**Mean nearest-neighbour distance and elastic constant C12 of crystals of space group P4/mmm that contain lead**

Calculations with PET-OMat-S in UPET 0.3.1 were carried out for 10 crystals of space group P4/mmm that contain lead, and the resulting mean nearest-neighbour distance and elastic constant C12 are tabulated below.

| crystal | mean nearest-neighbour distance (Å) | C12 (GPa) |
|---|---|---|
| CaPbBi2 | 3.490 | 35 |
| YSn2Pb | 3.375 | 46 |
| SnPbTe2 | 3.249 | 43 |
| YCoPb5 | 3.016 | 54 |
| Ru2SnPbO6 | 2.146 | 129 |
| BaFe2PbO6 | 2.141 | 92 |
| TaFePb2O6 | 2.138 | 101 |
| SrFe2PbO6 | 2.118 | 85 |
| NbAlPb2O6 | 2.108 | 104 |
| CaFe2PbO6 | 2.089 | 86 |

The elastic constant C12 mostly decreases as the mean nearest-neighbour distance increases. An exception is Ru2SnPbO6: its mean nearest-neighbour distance is larger than that of CaFe2PbO6 (2.146 Å against 2.089 Å), yet its elastic constant C12 is higher (129 GPa against 86 GPa). For CaFe2PbO6 86 GPa, SrFe2PbO6 85 GPa, BaFe2PbO6 92 GPa, differing only in one element taken down a group, no consistent direction of the elastic constant C12 is found.